Table of substitution energy and density of states near the Fermi level: point defects in crystals that contain silicon

This table covers 11 point defects in crystals that contain silicon. Their substitution energy and density of states near the Fermi level come from PBEsol calculations run in VASP 6.6.1.

| crystal | crystal structure | defect | substitution energy (eV) | DOS within 0.4 eV of the Fermi level (states/eV per atom) |
|---|---|---|---|---|
| NiSi2 | fluorite | In-doped, cell of 24 atoms | 1.09 | 0.277 |
| WSi2 | I4/mmm | Mo-doped, cell of 27 atoms | -0.48 | 0.128 |
| MoSi3C4 | P3m1 | N-doped, cell of 32 atoms | -1.54 | 0.271 |
| CoSi | CsCl type | Zn-doped, cell of 32 atoms | 2.77 | 0.730 |
| MoSiC2 | P3m1 | N-doped, cell of 48 atoms | -1.78 | 0.491 |
| CoNiSi4 | Pmmn | Zn-doped, cell of 24 atoms | 3.65 | 0.267 |
| CaSi2 | R-3m | Sr-doped, cell of 36 atoms | 0.27 | 0.290 |
| Si4GeC3 | Pmm2 | P-doped, cell of 32 atoms | 0.51 | 0.158 |
| SrAuSi3 | I4mm | Pd-doped, cell of 25 atoms | -0.85 | 0.284 |
| PdPtSi2 | Pmc2_1 | Ga-doped, cell of 32 atoms | 2.66 | 0.289 |
| CoSi2 | R-3m | Pt-doped, −1% biaxial strain in the (111) plane, cell of 24 atoms | 0.37 | 0.312 |

Sorting by the density of states near the Fermi level leaves the substitution energy without a clear pattern. For Sr-doped CaSi2, the density of states near the Fermi level is 0.290 states/eV per atom and the substitution energy 0.27 eV. For Ga-doped PdPtSi2, these are 0.289 states/eV per atom and 2.66 eV, close in the first but not in the second.